For 8 crystals of space group Pmm2 that contain phosphorus, we calculated the bulk modulus, volume per atom and estimated Vickers hardness. The calculations used PET-MAD-S 1.6 and were carried out in UPET.

| crystal | bulk modulus (GPa) | volume per atom (Å³) | estimated Vickers hardness (GPa) |
|---|---|---|---|
| In4As3P | 58 | 27.71 | 4 |
| Al3InSb2AsP | 58 | 26.66 | 5 |
| Al3InSb2P2 | 60 | 25.92 | 5 |
| AlInAsP | 67 | 24.22 | 5 |
| Ga4SbAsP2 | 65 | 22.85 | 6 |
| Al5InP6 | 77 | 21.31 | 7 |
| Al2Ga4AsP5 | 76 | 20.73 | 7 |
| In4B4As3P5 | 93 | 18.67 | 8 |

The mean bulk modulus comes to 61 GPa for the 3 crystals that contain antimony. It comes to 74 GPa for all the others. Look down the table, and a pattern appears. A larger volume per atom generally goes with a lower bulk modulus. AlInAsP and Ga4SbAsP2 break the pattern. The volume per atom of AlInAsP, 24.22 Å³, is larger than the 22.85 Å³ of Ga4SbAsP2. Even so, its bulk modulus is higher: 67 GPa against 65 GPa.

A calculation does not prove that a crystal can be made. Some of the crystals here exist only on paper.